**Computed density and band gap across crystals that contain aluminium**

Calculations with LDA, carried out in VASP 6.6.1, give the density and band gap of the 7 crystals that contain aluminium listed below. It is common for LDA to give band gaps smaller than those measured.

| crystal | density (g/cm³) | band gap (eV) |
|---|---|---|
| ZrHfAl4C5 (R3m) | 5.700 | 0.000 |
| YSc2AlN4 (P4/mmm) | 4.830 | 0.000 |
| Al3In3Sb5P (P3m1) | 4.974 | 0.000 |
| AlSiGeO6 (P2) | 2.636 | 0.000 |
| AlIn5Sb6 (Pm) | 5.604 | 0.000 |
| Al3BP4 (R3m) | 2.491 | 0.982 |
| Al2Ga2PN3 (I-42m) | 4.380 | 0.682 |

With 5.700 g/cm³, ZrHfAl4C5 shows the highest density of the set, whereas Al3BP4, at 2.491 g/cm³, shows the lowest density. In most cases, a crystal with a larger band gap has a lower density. Against this trend, Al2Ga2PN3 has a larger band gap than AlSiGeO6 (0.682 eV and 0.000 eV), but a density that is higher, 4.380 g/cm³ as opposed to 2.636 g/cm³.